### Computed values of work function and density of states near the Fermi level for films that contain ruthenium

For 12 films that contain ruthenium, the work function and density of states near the Fermi level given below were calculated with PBEsol, using CP2K. Structural relaxation preceded these calculations and was performed with PBE.

```
crystal              crystal structure                     film  work function (eV)  DOS within 0.2 eV of the Fermi level (states/eV per atom)
NiPdRuSi6(100)                    I4mm                    7.8 Å                 5.0                                                        0.3
Ni2RuSi6(100)                   I4/mmm                    3.9 Å                 4.5                                                        0.5
Ti3Ta3Cu2Ru4(10-10)              P-3m1                   11.4 Å                 4.0                                                        0.7
Al3Ru5Si2(110)                       –  11 Å, Si at the surface                 5.1                                                        0.8
Al3Ru5Ge2(110)                       –  11 Å, Ge at the surface                 4.8                                                        0.8
TaNbRu2(110)                    P4/mmm                    6.5 Å                 4.9                                                        0.9
AlRu(110)                    CsCl type                   17.0 Å                 5.0                                                        0.9
RuRe(10-10)                      P-3m1                    9.5 Å                 4.9                                                        0.9
Ru2SbP(100)                     Pmn2_1                    4.7 Å                 4.7                                                        1.0
ScHfRu2(110)                    P4/mmm                    6.8 Å                 4.5                                                        1.0
RhRu3(001)                        Cmcm                    6.5 Å                 5.3                                                        1.3
IrRu(11-20)                    WC type                    8.2 Å                 4.9                                                        1.6
```

IrRu(11-20) has the highest density of states near the Fermi level in the table, 1.6 states/eV per atom. The lowest value, 0.3 states/eV per atom, belongs to NiPdRuSi6(100). Among the crystals listed, the density of states near the Fermi level gives no clear indication of the work function.